Crystals that contain nickel and their formation energy and elastic constant C12

The following table gives the formation energy and elastic constant C12 for 9 crystals that contain nickel. Every entry is the result of a PBEsol calculation performed with the unnamed code.

| crystal | structure | formation energy (eV/atom) | C12 (GPa) |
|---|---|---|---|
| GaNi5P | P4/mmm | -0.4956 | 163.6 |
| CoNiPd | P3m1 | 0.0827 | 155.1 |
| InNiAu2 | I-4m2 | -0.0832 | 152.7 |
| Ta6AlNi | Pm-3 | -0.0743 | 113.2 |
| Nb3Ni | Pm-3n | -0.0765 | 109.5 |
| Nb2Al3Ni | P6_3/mmc | -0.5206 | 70.6 |
| ThAl8Ni4 | I4/mmm | -0.5624 | 67.2 |
| Sr2NiCuSb2 | P-6m2 | -0.6730 | 58.2 |
| SrNiF6 | R-3m | -2.4466 | 45.1 |

- The highest formation energy in the table belongs to CoNiPd and the lowest to SrNiF6.
- Looking down the table, I see that the crystals with a higher elastic constant C12 mostly show a higher formation energy too.
- Consider GaNi5P and Ta6AlNi. The elastic constant C12 is 163.6 GPa for GaNi5P and 113.2 GPa for Ta6AlNi, so GaNi5P has the higher elastic constant C12. Its formation energy, however, is lower: -0.4956 eV/atom, as against -0.0743 eV/atom.